### Computed maximum instantaneous d-shell moment and quasiparticle mass enhancement of crystals that contain palladium

The table below covers 18 crystals that contain palladium. Its columns give the maximum instantaneous d-shell moment and quasiparticle mass enhancement. None of these values was measured. They come from PBEsol+DMFT calculations in w2dynamics. The crystal structures were relaxed beforehand with a different method, r2SCAN. DMFT describes the paramagnet at 600 K. Unlike the other columns, the mean atomic mass depends only on the formula.

| crystal | structure | mean atomic mass (u) | max. instantaneous moment of a d shell (μB) | mass enhancement |
|---|---|---|---|---|
| Co3CuPd4O8 | R-3m | 50 | 1.824 | 1.36 |
| HfTiPd6 | P4/mmm | 108 | 1.614 | 1.27 |
| Co3PdSi3Ge | R3 | 55 | 1.336 | 1.24 |
| ScInPdPt | F-43m | 115 | 0.697 | 1.01 |
| CoPdO2 | R-3m | 49 | 1.032 | 1.23 |
| AuPd | Fd-3m | 152 | 0.642 | 1.07 |
| In7Au4Pd | P-43m | 142 | 0.641 | 1.00 |
| TaPd3 | P6_3/mmc | 125 | 0.772 | 1.01 |
| VPd2 | Immm | 88 | 2.100 | 1.49 |
| PdTe | NiAs type | 117 | 0.747 | 1.03 |
| CuPd2 | I4/mmm | 92 | 0.638 | 1.09 |
| Ti2Pd3WGe3 | Amm2 | 91 | 1.659 | 1.17 |
| Pd3Sn | Fm-3m | 109 | 0.674 | 1.03 |
| SrPdS2O | Cmcm | 55 | 0.958 | 1.14 |
| NiPd2IrSi4 | Pm | 72 | 0.974 | 1.05 |
| InAuPd | half-Heusler | 139 | 0.655 | 1.01 |
| Pd2Mo | Immm | 103 | 1.845 | 1.15 |
| NiPdSn4 | P4/mmm | 107 | 0.961 | 1.08 |

Compare the maximum instantaneous d-shell moment with the quasiparticle mass enhancement. On the whole, a larger maximum instantaneous d-shell moment comes with a larger quasiparticle mass enhancement. Take TaPd3 and CuPd2. The maximum instantaneous d-shell moment of TaPd3 is larger, 0.772 μB against 0.638 μB. But its quasiparticle mass enhancement is smaller, 1.01 against 1.09. VPd2 has the largest quasiparticle mass enhancement in the table, at 1.49. In7Au4Pd has the smallest quasiparticle mass enhancement, at 1.00. Keep in mind that these calculations do not show whether every crystal here can be made. Some of them exist only on paper.